**Calculated formation energy and band gap of crystals that contain oxygen**

This entry gives the calculated formation energy and band gap for 12 crystals that contain oxygen, obtained with PBEsol in GPAW 26.7.0. The mean atomic mass listed here derives from the formula and needs no calculation.

| crystal | structure | mean atomic mass (u) | formation energy (eV/atom) | band gap (eV) |
|---|---|---|---|---|
| Si2SnO6 | C2 | 30 | -2.2960 | 3.35 |
| CaSnB2O6 | R-3 | 28 | -2.4872 | 3.99 |
| LuTa2AlO8 | Immm | 58 | -3.0331 | 2.47 |
| Si2GeSnO8 | C2/m | 31 | -2.1626 | 2.51 |
| Sc2O3 | C2/m | 28 | -3.5666 | 3.79 |
| TiSiSb2O | Cm | 67 | -0.7190 | 0.00 |
| SrLa2Sn3O9 | P-3m1 | 58 | -2.1936 | 0.00 |
| LaLuSi2O7 | C2 | 44 | -3.2074 | 4.67 |
| InCd2PO2 | I4/mmm | 67 | -0.5118 | 0.00 |
| LaLuTaAsO8 | Cm | 58 | -2.7032 | 2.55 |
| Sr3Fe2CoO6 | P4/mmm | 44 | -1.9343 | 0.00 |
| HfWO5 | Cm | 63 | -2.6346 | 0.78 |

As a rule, the band gap is smaller where the formation energy is higher, with some exceptions. One exception involves Si2SnO6 and LuTa2AlO8. The formation energy of Si2SnO6 (-2.2960 eV/atom) exceeds that of LuTa2AlO8 (-3.0331 eV/atom), while its band gap (3.35 eV) is larger than that of LuTa2AlO8 (2.47 eV). Averaged over the 3 crystals that contain lutetium, the band gap is 3.23 eV. The remaining crystals average 1.60 eV. A similar formation energy does not mean a similar band gap: Si2GeSnO8 has -2.1626 eV/atom and 2.51 eV, SrLa2Sn3O9 has -2.1936 eV/atom and 0.00 eV.